# Computed Poisson's ratio and maximum zone-centre phonon frequency without LO shift across crystals of space group I-4 that contain oxygen

The table covers 14 crystals of space group I-4 that contain oxygen. Each row gives Poisson's ratio and maximum zone-centre phonon frequency without LO shift as calculated with PBEsol, using VASP.

| crystal | Poisson's ratio | max. phonon at Γ, no LO shift (cm⁻¹) |
|---|---|---|
| K2BaGeO4 | 0.42 | 698 |
| LiAlGeO4 | 0.26 | 815 |
| YV2InO8 | 0.36 | 818 |
| Zr2SiGeO8 | 0.32 | 841 |
| SiGeSn2O8 | 0.37 | 847 |
| Zn4SiGeO8 | 0.36 | 882 |
| ScSbO4 | 0.23 | 897 |
| BSbO4 | 0.25 | 912 |
| BBiO4 | 0.32 | 916 |
| BaSrW2O8 | 0.32 | 918 |
| ScAsO4 | 0.20 | 951 |
| SiGeO4 | 0.16 | 997 |
| CdSO4 | 0.36 | 1050 |
| ScPO4 | 0.38 | 1074 |

The maximum zone-centre phonon frequency without LO shift ranges from 698 cm⁻¹ for K2BaGeO4 up to 1074 cm⁻¹ for ScPO4. Sorting by Poisson's ratio does not bring the maximum zone-centre phonon frequency without LO shift into any clear order in this set. Averaged over the crystals that contain germanium, 6 in all, the maximum zone-centre phonon frequency without LO shift is 847 cm⁻¹. For the rest it is 942 cm⁻¹. Take ScPO4 1074 cm⁻¹, ScAsO4 951 cm⁻¹, ScSbO4 897 cm⁻¹: one element moves down its group, and each step lowers the maximum zone-centre phonon frequency without LO shift.